The values in the table were obtained from HSE06 calculations in VASP 6.6.1 and cover the minimum direct gaps of 16 crystals that contain oxygen. All structures used here had first been relaxed with PBE. Unlike the other columns, the mean atomic mass did not come from the calculations. It followed directly from the formula.

| crystal | structure | mean atomic mass (u) | minimum direct gap (eV) |
|---|---|---|---|
| MgGeO3 | Cm | 29.0 | 1.7 |
| LaLu2YO6 | R32 | 67.4 | 5.5 |
| ScInCu2O4 | P-3m1 | 43.9 | 2.9 |
| Ge4SN4O | Cm | 39.5 | 3.8 |
| SrZrO3 | cubic perovskite | 45.4 | 5.2 |
| Mg3ZnO4 | R-3m | 25.3 | 4.9 |
| LaTa2AlO8 | C2 | 54.6 | 5.0 |
| Hf2N2O | Imm2 | 80.2 | 4.3 |
| Na2O | P6_3/mmc | 20.7 | 2.9 |
| Bi2SO2 | I4/mmm | 96.4 | 2.3 |
| TiGe2SnO6 | R3m | 40.8 | 2.9 |
| Si3SnO8 | P3 | 27.6 | 5.2 |
| Ba2SrTi3O9 | P3m1 | 43.3 | 4.1 |
| BaSrTi2O6 | Imm2 | 41.7 | 3.6 |
| ZrHf3O8 | P-43m | 62.9 | 6.0 |
| Sc2O3 | P-3m1 | 27.6 | 5.5 |

Of the crystals in the table, ZrHf3O8 had the largest minimum direct gap, at 6.0 eV, and MgGeO3 the smallest minimum direct gap, at 1.7 eV. In this table, the mean atomic mass and the minimum direct gap showed no clear relation. We compared the 3 crystals that contain germanium with the rest: their mean minimum direct gap was 2.8 eV, compared with 4.4 eV for the others.

We did not determine whether every crystal in the list can be made. Some of them exist only on paper, and calculations of this kind do not decide the question.